# Calculated density, formation energy and mean nearest-neighbour distance of crystals that contain gallium

For 9 crystals that contain gallium, the density, formation energy and mean nearest-neighbour distance were calculated with rev-vdW-DF2, using VASP. The values are collected below. Unlike the other columns, the mean atomic mass comes from the formula, not from the calculations.

| crystal | density (g/cm³) | mean atomic mass (u) | formation energy (eV/atom) | mean nearest-neighbour distance (Å) |
|---|---|---|---|---|
| Ga4Tl4Se7S (Pm) | 6.352 | 105.1 | -0.35 | 2.54 |
| ScGaGe2Te5 (R3m) | 5.870 | 99.8 | -0.42 | 2.83 |
| GaGe2BiS5 (P3m1) | 5.080 | 64.9 | -0.44 | 2.63 |
| GaAlN2 (P3m1) | 4.908 | 31.2 | -0.83 | 1.91 |
| GaIn2B3N6 (P-6) | 4.322 | 34.7 | -0.32 | 1.60 |
| Ga2PI (P3m1) | 3.997 | 74.3 | -0.22 | 2.65 |
| KGaO2 (P4/mmm) | 3.936 | 35.2 | -1.49 | 2.14 |
| Ga2PBr (P3m1) | 3.695 | 62.6 | -0.28 | 2.56 |
| Ga2PCl (P3m1) | 3.177 | 51.5 | -0.32 | 2.50 |

- On the whole, the mean atomic mass rises with the mean nearest-neighbour distance: where the mean nearest-neighbour distance is larger, the mean atomic mass tends to be higher too.
- This does not hold for GaGe2BiS5 against Ga4Tl4Se7S. With 2.63 Å its mean nearest-neighbour distance is larger than the 2.54 Å of Ga4Tl4Se7S, but its mean atomic mass is lower: 64.9 u compared with 105.1 u.
- The largest mean nearest-neighbour distance in the set belongs to ScGaGe2Te5 at 2.83 Å, the smallest to GaIn2B3N6 at 1.60 Å.
- Replacing one element by the next heavier one of its group raises the mean nearest-neighbour distance each time: Ga2PCl 2.50 Å, Ga2PBr 2.56 Å, Ga2PI 2.65 Å.
- A similar mean nearest-neighbour distance does not mean a similar mean atomic mass: Ga4Tl4Se7S and Ga2PCl have mean nearest-neighbour distances of 2.54 Å and 2.50 Å but mean atomic masses of 105.1 u and 51.5 u.